# Indium-doped crystals: maximum gap near the Fermi level, distance to the site's neighbours and change in volume per atom

The maximum gap near the Fermi level, distance to the site's neighbours and change in volume per atom shown here were calculated for 8 indium-doped crystals with VASP at the PBEsol level.

| crystal | crystal structure | defect | max. gap near the Fermi level (eV) | mean distance to neighbours (Å) | change in volume (%) |
|---|---|---|---|---|---|
| HfZn2SnO6 | R3 | In-doped, cell of 40 atoms | 2.32 | 2.11 | 2.3 |
| MgZnSn2O6 | R3 | In-doped, cell of 40 atoms | 1.85 | 2.18 | 0.1 |
| Ba2TiPbO6 | Fm-3m | In-doped, cell of 40 atoms | 1.49 | 2.17 | -0.2 |
| GaAl3N4 | P3m1 | In-doped, cell of 32 atoms | 2.75 | 2.08 | 2.2 |
| Ge2SiN4 | spinel | In-doped, cell of 56 atoms | 1.86 | 2.07 | 2.5 |
| Ti3PbO8 | Cmmm | In-doped, cell of 48 atoms | 0.98 | 2.15 | -0.4 |
| BaTiO3 | R3m | In-doped, cell of 35 atoms | 2.42 | 2.14 | 2.1 |
| SiSnC2 | P3m1 | In-doped, cell of 48 atoms | 0.83 | 2.16 | -0.1 |

Maximum gap near the Fermi level and change in volume per atom mostly change together, with larger maximum gaps near the Fermi level going along with larger changes in volume per atom. Compare In-doped GaAl3N4 and In-doped Ge2SiN4. With 2.75 eV, the maximum gap near the Fermi level of In-doped GaAl3N4 is larger than the 1.86 eV of In-doped Ge2SiN4, yet its change in volume per atom, 2.2 %, is smaller than 2.5 %. The largest maximum gap near the Fermi level belongs to In-doped GaAl3N4 with 2.75 eV, the smallest maximum gap near the Fermi level to In-doped SiSnC2 with 0.83 eV. In-doped MgZnSn2O6 and In-doped Ge2SiN4 have nearly the same maximum gap near the Fermi level (1.85 eV and 1.86 eV) but clearly different changes in volume per atom (0.1 % and 2.5 %).